## Crystals that contain zirconium and their computed Grüneisen parameter, heat capacity at 300 K and linear thermal expansion coefficient at 300 K

Using UPET with PET-OMAD-S, the Grüneisen parameter, heat capacity at 300 K and linear thermal expansion coefficient at 300 K were calculated for 10 crystals that contain zirconium, and the table below presents them side by side.

| crystal | Grüneisen parameter at 300 K | isobaric heat capacity at 300 K (J/(K·mol of atoms)) | linear thermal expansion at 300 K (×10⁻⁶/K) |
|---|---|---|---|
| ZrHfGe2O8 (I-4) | 1.1 | 18 | 4.9 |
| ZrHf3C4 (Pm-3m) | 1.6 | 19 | 6.1 |
| Zr2CN (P4/mmm) | 1.6 | 19 | 6.1 |
| ZrTi2Os3 (P-3m1) | 1.7 | 23 | 6.6 |
| Zr2HfN3 (I4/mmm) | 1.8 | 20 | 6.7 |
| ZrMoN2 (P-6m2) | 1.9 | 20 | 7.1 |
| ZrB (rock salt) | 1.3 | 20 | 7.5 |
| ZrRuSb (half-Heusler) | 1.6 | 24 | 8.1 |
| ZrHfCo4Si4 (Cmmm) | 1.7 | 21 | 8.1 |
| ZrTe (WC type) | 1.6 | 24 | 9.1 |

The two ends of the table in linear thermal expansion coefficient at 300 K are ZrTe, with 9.1 ×10⁻⁶/K, and ZrHfGe2O8, with 4.9 ×10⁻⁶/K, the former having the largest linear thermal expansion coefficient at 300 K and the latter the smallest linear thermal expansion coefficient at 300 K. Crystals with a larger linear thermal expansion coefficient at 300 K tend to have a higher heat capacity at 300 K as well, although this is a tendency rather than a strict rule. A counterexample is provided by ZrB, whose linear thermal expansion coefficient at 300 K of 7.5 ×10⁻⁶/K is larger than the 6.6 ×10⁻⁶/K of ZrTi2Os3, while its heat capacity at 300 K (20 J/(K·mol of atoms)) is nevertheless lower than the 23 J/(K·mol of atoms) of ZrTi2Os3.